The table below lists the band gaps of 11 crystals that contain bromine, calculated with G0W0@PBE in VASP. The atomic positions and cell shapes had already been relaxed with r2SCAN, not with the method used for these calculations. Keep in mind that the mean atomic mass is taken from the formula and is not an output of the calculations.

\begin{tabular}{lrrr}
\hline
crystal & structure & mean atomic mass (u) & band gap (eV) \\
\hline
CsBr & rock salt & 106.4 & 6.88 \\
CsSnBr3 & cubic perovskite & 98.3 & 1.18 \\
RbBr & rock salt & 82.7 & 6.85 \\
Sr3AsBr3 & Pm-3m & 82.5 & 2.65 \\
CuBr & rock salt & 71.7 & 0.99 \\
RbYBr2Cl2 & R3m & 67.5 & 6.44 \\
KBr & rock salt & 59.5 & 7.02 \\
NaBr & rock salt & 51.4 & 6.75 \\
LiBr & rock salt & 43.4 & 7.26 \\
Li3BrO & Pm-3m & 23.3 & 6.33 \\
Li6BrClO2 & P4/mmm & 18.9 & 6.73 \\
\hline
\end{tabular}

The largest band gap in the table, 7.26 eV, is found for LiBr. At the other end, CuBr has the smallest band gap, 0.99 eV. We see no consistent pattern linking band gap to mean atomic mass among these crystals. The band gap shows no consistent direction down the group in LiBr 7.26 eV, NaBr 6.75 eV, KBr 7.02 eV, RbBr 6.85 eV, CsBr 6.88 eV.